So far, 9 point defects in crystals that contain aluminium have been calculated with PBE in GPAW, and their density of states near the Fermi level and defect formation energy are listed in the table.

\begin{tabular}{lrrrr}
\hline
crystal & crystal structure & defect & DOS within 0.4 eV of the Fermi level (states/eV per atom) & defect formation energy (eV) \\
\hline
Hf6AlSiC4 & P-6m2 & Hf vacancy (site 1 of 3), cell of 35 atoms & 0.275 & 5.262 \\
Al3Cu2 & P-3m1 & H interstitial, cell of 31 atoms & 0.275 & 0.819 \\
Al2AsP & R-3m & Al-on-P antisite, cell of 52 atoms & 0.299 & 1.778 \\
Al5AuW2 & P4/mmm & Au vacancy, cell of 31 atoms & 0.307 & 0.890 \\
YAlSi & Cmcm & Si vacancy, cell of 35 atoms & 0.337 & 1.474 \\
Al3Co2Ni & P-3m1 & Ni vacancy, cell of 35 atoms & 0.561 & 1.223 \\
LaAl2Ru2B & P4/mmm & B vacancy, cell of 23 atoms & 0.570 & 1.760 \\
Ti6Al16Ir7 & Fm-3m & Ti-on-Ir antisite (site 2 of 2), cell of 29 atoms & 0.594 & 3.407 \\
Ti2AlGa & Pmmm & Ti vacancy, cell of 31 atoms & 0.848 & 1.715 \\
\hline
\end{tabular}

The highest defect formation energy in the table belongs to the Hf vacancy in Hf6AlSiC4, at 5.262 eV, and the lowest to the H interstitial in Al3Cu2, at 0.819 eV. Here, defect formation energy seems unrelated to density of states near the Fermi level.

All defects considered here are neutral. Their energies refer to atoms exchanged with the pure elements.